Crystals that contain antimony: band gaps

Using VASP and the HSE06 method, we computed the band gaps for 13 crystals that contain antimony, and the table gathers them in one place. These calculations start from structures that had already been relaxed, using r2SCAN rather than the method applied here. One column is different in kind: the mean atomic mass is simply worked out from the formula of each crystal.

| crystal | mean atomic mass (u) | band gap (eV) |
|---|---|---|
| Al3SbAsP (Cm) | 51 | 1.486 |
| Al2GaSbAsP (P1) | 59 | 1.803 |
| Al6Sb5P (Pmm2) | 67 | 1.263 |
| Ga4SbAs3 (R3m) | 78 | 0.423 |
| Ga3SbAs2 (P3m1) | 80 | 0.245 |
| BiSbSeO2 (Cmmm) | 88 | 0.555 |
| In4SbAsP2 (I-42m) | 90 | 0.615 |
| ScGe2SbTe5 (Cm) | 106 | 0.571 |
| GaIn2Sb3 (Pm) | 111 | 0.295 |
| NaHgSb (P4/nmm) | 115 | 0.000 |
| Ga2BiSb (P-4m2) | 118 | 0.000 |
| CdSnSb2 (Amm2) | 119 | 0.000 |
| Bi2Sb2Te3Se3 (Pm) | 128 | 0.000 |

Crystals with a larger band gap tend to have a lower mean atomic mass. The tendency does not hold everywhere. Compared with Ga4SbAs3, In4SbAsP2 has a larger band gap (0.615 eV against 0.423 eV) but a higher mean atomic mass (90 u against 78 u). On average, the band gap is 1.517 eV for the 3 crystals that contain aluminium and 0.270 eV for the remaining ones.